# Calculated density and mean nearest-neighbour distance for crystals that contain carbon

For 13 crystals that contain carbon, density and mean nearest-neighbour distance were calculated with SCAN in GPAW 26.7.0 and are given in the table. Unlike the other columns, the mean atomic mass followed directly from the formula.

```
crystal           density (g/cm³)  mean nearest-neighbour distance (Å)  mean atomic mass (u)
Si3C (P-4m2)                  2.7                                 2.06                  24.1
Hf2TaCN2 (Pm)                14.1                                 2.22                  96.3
SiC (WC type)                 3.7                                 2.08                  20.0
SiSnC2 (P-4m2)                5.5                                 1.98                  42.7
TaNbC2 (P-6m2)               11.2                                 2.23                  74.5
ZrHf2CN2 (Pm)                11.3                                 2.26                  81.4
Ge5C3 (P-43m)                 5.7                                 2.09                  49.9
Si7C (P-43m)                  2.5                                 2.13                  26.1
SiC (rock salt)               4.1                                 2.02                  20.0
TaC (rock salt)              14.6                                 2.22                  96.5
Si4GeC3 (P6_3mc)              3.6                                 1.97                  27.6
CO2 (P4_12_12)                3.3                                 1.37                  14.7
Si4GeC3 (P-43m)               3.6                                 2.00                  27.6
```

A tendency showed between mean nearest-neighbour distance and mean atomic mass: the two mostly rose together. Against this tendency, SiC (WC type) had a larger mean nearest-neighbour distance than SiSnC2 (2.08 Å and 1.98 Å) but a lower mean atomic mass (20.0 u and 42.7 u). At the top of the range in mean nearest-neighbour distance stood ZrHf2CN2 with 2.26 Å, and at the bottom CO2 with 1.37 Å.